Below: band gap on the k-point mesh and formation energy for 7 crystals that contain oxygen, as calculated with PBE+U in VASP 6.6.1. A gap below 0.1 eV counts as zero.

| crystal | gap on the k-point mesh (eV) | formation energy (eV/atom) |
|---|---|---|
| NiPb2AsO6 (I4/mmm) | 0.00 | -1.369 |
| CrIr2O6 (P4_2/mnm) | 0.00 | -1.581 |
| Mn2PbSb3O8 (Ama2) | 0.97 | -1.825 |
| Na3Fe2SbO6 (C2/m) | 1.70 | -1.879 |
| Y2CrCoO6 (P2_1/c) | 1.08 | -2.932 |
| La4V6O19 (C2) | 0.16 | -2.985 |
| Ba3VAlO6 (C2/c) | 1.83 | -2.992 |

A larger band gap on the k-point mesh tended to go with a lower formation energy in this table. Na3Fe2SbO6 and La4V6O19 were one exception. Although Na3Fe2SbO6 had the larger band gap on the k-point mesh (1.70 eV, against 0.16 eV for La4V6O19), its formation energy of -1.879 eV/atom was higher than the -2.985 eV/atom of La4V6O19. The highest formation energy in the table was found for NiPb2AsO6, at -1.369 eV/atom. The lowest formation energy was that of Ba3VAlO6, at -2.992 eV/atom.